## Elastic constant C13, formation energy and elastic constant C11 of crystals that contain indium: calculated values

Below are calculated values of elastic constant C13, formation energy and elastic constant C11 for 12 crystals that contain indium. All calculations used PET-OMAD-S in UPET 0.3.1.

```
crystal       structure  C13 (GPa)  formation energy (eV/atom)  C11 (GPa)
ScInN2           P4/nmm      125.8                       -0.94     354.91
LiZn2InSe4        I-42m       38.3                       -0.75      61.68
Al3InAs2N2        P-4m2       90.5                       -0.54     165.52
AlIn4P5             I-4       54.3                       -0.27     103.41
AlIn2As2P          P3m1       35.1                       -0.26     106.48
Sr2InTlCd4         R-3m       25.8                       -0.26      53.17
Li2Ga2InAs         P3m1       27.9                       -0.26      72.98
Ga4In3As7           R3m       31.0                       -0.24     102.43
Ga3In5N8            P-4      123.0                       -0.21     199.33
Al2In3Sb3As2        R3m       31.3                       -0.12      78.57
InCuAgPd           P3m1      100.5                        0.00     135.33
Ga2InBi2Sb         P3m1       23.6                        0.01      68.68
```

ScInN2 has the highest elastic constant C13 in the table, 125.8 GPa, and Ga2InBi2Sb the lowest, 23.6 GPa. As a rule, the elastic constant C13 is higher for the crystals whose elastic constant C11 is higher. The tendency does not hold for Ga4In3As7 and LiZn2InSe4. Although Ga4In3As7 has the higher elastic constant C11, 102.43 GPa against 61.68 GPa, its elastic constant C13 of 31.0 GPa is lower than the 38.3 GPa of LiZn2InSe4. Mean elastic constant C13: 113.1 GPa for the 3 crystals that contain nitrogen, 40.9 GPa for the rest.